Values of mean nearest-neighbour distance, Fermi velocity and formation energy across crystals of four elements

This table holds the mean nearest-neighbour distance, Fermi velocity and formation energy for 10 crystals of four elements. None of it is measured: the numbers were computed with MS-B86bl, using VASP.

```
crystal   structure  mean nearest-neighbour distance (Å)  mean Fermi velocity (×10⁵ m/s)  formation energy (eV/atom)
AlNiCuIr       Pmmm                               2.5145                             3.9                      -0.399
TaAlCoPt       P4mm                               2.5376                             3.8                      -0.667
AlCoNiIr       Pmmm                               2.5458                             3.6                      -0.402
TaAlCoIr       P4mm                               2.5509                             4.9                      -0.610
AlFeNiIr       Pmmm                               2.5591                             3.6                      -0.448
TiAlNiCu      F-43m                               2.5665                             3.4                      -0.516
TaAlCoRu       P4mm                               2.5965                             3.1                      -0.511
TiAlCuRh      F-43m                               2.6246                             3.2                      -0.680
TiAlCuIr      F-43m                               2.6273                             3.1                      -0.700
TiAlCuPt      F-43m                               2.6494                             2.8                      -0.789
```

Crystals with a higher formation energy tend to have a smaller mean nearest-neighbour distance, though this is a tendency and not a strict rule. For AlFeNiIr and TaAlCoPt the rule breaks down. The formation energy is -0.448 eV/atom for AlFeNiIr and -0.667 eV/atom for TaAlCoPt, while the mean nearest-neighbour distance is 2.5591 Å for AlFeNiIr and 2.5376 Å for TaAlCoPt, so the mean nearest-neighbour distance of AlFeNiIr is larger. A further exception comes from comparing TaAlCoRu with TaAlCoIr. For formation energy, TaAlCoRu reaches -0.511 eV/atom and TaAlCoIr reaches -0.610 eV/atom, so the formation energy of TaAlCoRu is higher. Even so, the mean nearest-neighbour distance of TaAlCoRu (2.5965 Å) is larger than that of TaAlCoIr (2.5509 Å). Keep in mind that these calculations say nothing about whether every one of these crystals can actually be made. Some exist only on paper.